Calculated minimum direct gaps of crystals of space group C2/c

This table summarizes minimum direct gaps of 15 crystals of space group C2/c, as computed at the HSE06 level with VASP 6.6.1. All structures had previously been relaxed at the PBE level. Mean atomic masses follow directly from the chemical formulae and were not computed.

```
crystal  minimum direct gap (eV)  mean atomic mass (u)
AuSbS2                      2.36                    96
HfSi2O6                     7.34                    37
CsFeTe2                     1.71                   111
RbFeTe2                     1.53                    99
Li2CO3                      7.27                    12
NbAg3O4                     2.69                    60
CsGaS2                      4.13                    67
KFeTe2                      1.37                    88
TiSi2O6                     5.13                    22
V2O5                        2.69                    26
Hg2As3I                     1.33                   125
Li2TiO3                     3.98                    18
K2CO3                       5.49                    23
SiO2                        7.34                    20
SnO2                        2.55                    50
```

The series KFeTe2 1.37 eV, RbFeTe2 1.53 eV, CsFeTe2 1.71 eV shows minimum direct gap growing with every step down the group. The data show a tendency for minimum direct gap to be smaller where mean atomic mass is higher. For HfSi2O6 and Li2TiO3, the trend is reversed: 37 u against 18 u in mean atomic mass, but 7.34 eV against 3.98 eV in minimum direct gap, so the minimum direct gap of HfSi2O6 is larger. A mean minimum direct gap of 6.60 eV is found for the 3 crystals that contain silicon. The remaining crystals average 3.09 eV.